**Calculated formation energy, volume per atom and density for crystals of space group C2/c**

The table lists formation energy, volume per atom and density for 12 crystals of space group C2/c, calculated with SevenNet-l3i5 in SevenNet. The mean atomic mass is not a result of the calculations, but follows directly from the chemical formula.

```
crystal    formation energy (eV/atom)  volume per atom (Å³)  mean atomic mass (u)  density (g/cm³)
YTaSe4                        −1.0944                25.403                 97.62             6.38
PtP2                          −0.6442                17.483                 85.68             8.14
MoP4                          −0.3690                16.407                 43.97             4.45
NaBiO2                        −1.3768                15.984                 65.99             6.86
Cu2PbO2                       −0.7053                15.754                 73.26             7.72
GdNbO4                        −3.0730                13.142                 52.36             6.62
SbPO5                         −1.7604                12.899                 33.25             4.28
GaAuO3                        −0.8145                12.714                 62.94             8.22
LiInSi2O6                     −2.4137                11.740                 27.39             3.87
LuAlSi2O7                     −2.9864                11.459                 33.65             4.88
MgZnSi2O6                     −2.5240                11.415                 24.18             3.52
Fe5B2                         −0.3069                 9.615                 42.98             7.42
```

In volume per atom, the table spans from Fe5B2, at 9.615 Å³, up to YTaSe4, at 25.403 Å³. In most pairs of crystals, the one with the larger volume per atom also has the higher mean atomic mass.

The tendency does not hold for LiInSi2O6 and Fe5B2. Although the volume per atom of LiInSi2O6 is larger (11.740 Å³ compared with 9.615 Å³), its mean atomic mass of 27.39 u is lower than the 42.98 u of Fe5B2. With volumes per atom of 12.899 Å³ and 12.714 Å³, SbPO5 and GaAuO3 are almost alike in this respect, but the mean atomic mass is 33.25 u for SbPO5 and 62.94 u for GaAuO3. The 8 crystals that contain oxygen have a mean volume per atom of 13.138 Å³, compared with 17.227 Å³ for the others.